**Results for films with (110) faces: density of states near the Fermi level and work function**

The table gives density of states near the Fermi level and work function of 8 films with (110) faces. These are calculated values, obtained with PBEsol in SIESTA. Structures were not relaxed in these runs. They had been relaxed earlier with r2SCAN.

```
crystal        crystal structure    film  DOS within 0.2 eV of the Fermi level (states/eV per atom)  work function (eV)
Zr4AgAu(110)              P4/mmm   6.9 Å                                                        1.5               3.186
GaFe(110)              CsCl type   6.1 Å                                                        1.1               4.459
Ta8Au(110)                I4/mmm  20.4 Å                                                        0.9               4.405
Cr2In(110)                I4/mmm   8.5 Å                                                        0.7               4.534
TaMoN(110)                P4/nmm   6.5 Å                                                        0.6               3.572
TaNb2CN2(110)               I4mm   4.4 Å                                                        0.5               3.099
SrSi2(110)              I4_1/amd   7.8 Å                                                        0.5               3.035
LaC2(110)                 I4/mmm   5.5 Å                                                        0.3               2.157
```

The work function of Cr2In(110) is the largest in the set (4.534 eV). The work function of LaC2(110) is the smallest (2.157 eV). Crystals with a higher density of states near the Fermi level mostly have a larger work function as well. An exception: Zr4AgAu(110) has a higher density of states near the Fermi level than Cr2In(110) (1.5 states/eV per atom, 0.7 states/eV per atom), but a smaller work function (3.186 eV, 4.534 eV).